# Calculated formation energy, density and lattice parameter a of crystals of space group Fm-3m that contain oxygen

For 15 crystals of space group Fm-3m that contain oxygen, formation energy, density and lattice parameter a were computed at the MACE-MPA-0 level using MACE and are summarized in the table. The mean atomic masses listed are formula-based values, not calculation results. These calculations do not establish whether all of these crystals can be synthesised. Some are known only as computed structures.

| crystal | formation energy (eV/atom) | density (g/cm³) | mean atomic mass (u) | a (Å) |
|---|---|---|---|---|
| Ba2LuSbO6 | −2.8745 | 7.4 | 66.74 | 8.421 |
| Ba2TaRuO6 | −2.6010 | 7.8 | 65.27 | 8.209 |
| Ba2LuRuO6 | −2.6296 | 7.4 | 64.67 | 8.349 |
| KLaTa2O6 | −2.9094 | 8.0 | 63.59 | 8.084 |
| BaCaTa2O6 | −2.9437 | 7.8 | 63.53 | 8.152 |
| Sr2CdOsO6 | −1.9267 | 6.6 | 57.39 | 8.317 |
| Ba2ZrRuO6 | −2.6576 | 6.5 | 56.29 | 8.300 |
| Ba2ScSbO6 | −2.8241 | 6.2 | 53.74 | 8.304 |
| KHf2AlO6 | −2.5289 | 6.1 | 51.91 | 8.255 |
| YTaGe2O6 | −2.0143 | 5.8 | 51.11 | 8.349 |
| HfTiGe2O6 | −2.1960 | 6.1 | 46.76 | 7.994 |
| Mg2HfTiO6 | −2.7088 | 5.0 | 37.10 | 7.911 |
| Mg2ScTaO6 | −2.6351 | 4.7 | 37.05 | 8.034 |
| LuScAl2O6 | −3.1546 | 6.3 | 36.99 | 7.293 |
| Mg2TaAlO6 | −2.6518 | 5.3 | 35.25 | 7.635 |

Crystals with a larger lattice parameter a tend to have a higher mean atomic mass. For YTaGe2O6 and KLaTa2O6 the trend does not hold: YTaGe2O6 has the larger lattice parameter a (8.349 Å, 8.084 Å for KLaTa2O6), and its mean atomic mass of 51.11 u is lower than the 63.59 u of KLaTa2O6. The lattice parameter a averages 7.728 Å over the 3 entries that contain aluminium and 8.202 Å over all other entries.